Calculated maximum gap near the Fermi level and maximum shift of a host atom of selenium vacancies in crystals that contain selenium

The table below lists the maximum gap near the Fermi level and maximum shift of a host atom I have calculated so far for 16 selenium vacancies in crystals that contain selenium, using r2SCAN+D3(BJ) in VASP 6.6.1.

\begin{tabular}{lrrrr}
\hline
crystal & crystal structure & defect & max. gap near the Fermi level (eV) & max. shift of a host atom (Å) \\
\hline
InSe & R3m & Se vacancy (site 2 of 2), cell of 27 atoms & 0.85 & 0.36 \\
Bi3SbTe4Se2 & R3m & Se vacancy (site 1 of 2), cell of 29 atoms & 0.30 & 0.21 \\
GeSn2Se6 & P-31m & Se vacancy, cell of 26 atoms & 0.39 & 0.31 \\
W2Se3S & P3m1 & Se vacancy (site 1 of 3), cell of 23 atoms & 0.68 & 0.09 \\
WMoTeSe3 & P3m1 & Se vacancy (site 1 of 3), cell of 23 atoms & 0.42 & 0.09 \\
Mo2Se3S & P-6m2 & Se vacancy (site 1 of 3), cell of 35 atoms & 0.32 & 0.05 \\
In2TeSe & P3m1 & Se vacancy (site 2 of 2), cell of 31 atoms & 0.32 & 0.22 \\
Sb4Te3Se3 & P-1 & Se vacancy (3-fold site), cell of 29 atoms & 0.25 & 0.51 \\
BiSbTe2Se & R3m & Se vacancy (6-fold site), cell of 29 atoms & 0.57 & 0.36 \\
W2TeSe2S & P3m1 & Se vacancy (site 1 of 2), cell of 23 atoms & 0.52 & 0.14 \\
Sb2Se3 & Pnma & Se vacancy (2-fold site), cell of 39 atoms & 0.42 & 0.19 \\
WMoSe4 & P-3m1 & Se vacancy (site 2 of 4), cell of 35 atoms & 0.79 & 0.09 \\
W2Mo2Se7S & P3m1 & Se vacancy (site 4 of 7), cell of 35 atoms & 0.74 & 0.10 \\
TiSn2Se2S4 & P3m1 & Se vacancy (next to 3 Ti), cell of 35 atoms & 0.28 & 0.29 \\
SnSe2 & CdI2 type & Se vacancy, cell of 26 atoms & 0.59 & 0.19 \\
SiSe2 & Ibam & Se vacancy, cell of 35 atoms & 2.03 & 0.35 \\
\hline
\end{tabular}

I see no clear relation between maximum gap near the Fermi level and maximum shift of a host atom in this table. I find the largest maximum gap near the Fermi level for the Se vacancy in SiSe2, at 2.03 eV, and the smallest maximum gap near the Fermi level for the Se vacancy in Sb4Te3Se3, at 0.25 eV.